**Electron affinity and ionisation energy of films that contain tellurium**

This data set holds 9 films that contain tellurium with their electron affinity and ionisation energy, all calculated with PBEsol using Quantum ESPRESSO 7.5.

```
crystal            crystal structure    film  electron affinity (eV)  ionisation energy (eV)
MgCdTeS(11-20)                  P3m1   4.3 Å                   3.450                   6.100
Mg2Zn2Te3S(010)                   Cm   8.5 Å                   3.409                   5.642
Zn2TeSe(100)                  Pmn2_1   8.3 Å                   3.472                   5.564
Ca2Ge2Te3Se3(010)                 Cm   4.8 Å                   3.739                   4.996
LiSbTe2(11-20)                 P-3m1   6.4 Å                   4.599                   4.702
Ge2SnTe2Se(11-20)               P3m1   8.4 Å                   4.114                   4.692
PbTe(001)                  rock salt  12.9 Å                   3.612                   4.593
NiTeSe(11-20)                   P3m1   3.7 Å                   4.349                   4.378
SnTe(001)                  rock salt   9.4 Å                   3.924                   4.127
```

MgCdTeS(11-20) came out with the highest ionisation energy (6.100 eV), while SnTe(001) had the lowest (4.127 eV). A larger electron affinity tended to go with a lower ionisation energy in this table. Not every pair followed it. LiSbTe2(11-20) had a larger electron affinity than SnTe(001) (4.599 eV against 3.924 eV), but an ionisation energy of 4.702 eV, which was higher than the 4.127 eV of SnTe(001).